For 8 crystals that contain magnesium we calculated the minimum direct gaps with r2SCAN, running GPAW 26.7.0, and the results are summarised below. The mean atomic mass column is derived from the formula and is not a result of the runs.

```
crystal	structure	minimum direct gap (eV)	mean atomic mass (u)
MgPb2Se2S	P3m1	1.1	104.78
MgZn2CdTe4	Cm	1.8	97.23
MgHg2S3	P3m1	0.7	86.94
MgZn3Se2S2	Cmm2	2.4	55.31
MgHfAl2O6	P4/mmm	3.6	35.28
MgZnMo2O8	P2	2.7	34.13
Mg2As2O7	C2/m	4.3	28.22
Mg3ZnO4	Cmmm	4.2	25.29
```

On the whole, the minimum direct gap is smaller where the mean atomic mass is higher. The tendency does not hold for MgPb2Se2S against MgHg2S3: the mean atomic mass is higher for MgPb2Se2S (104.78 u against 86.94 u), whereas its minimum direct gap is larger (1.1 eV against 0.7 eV).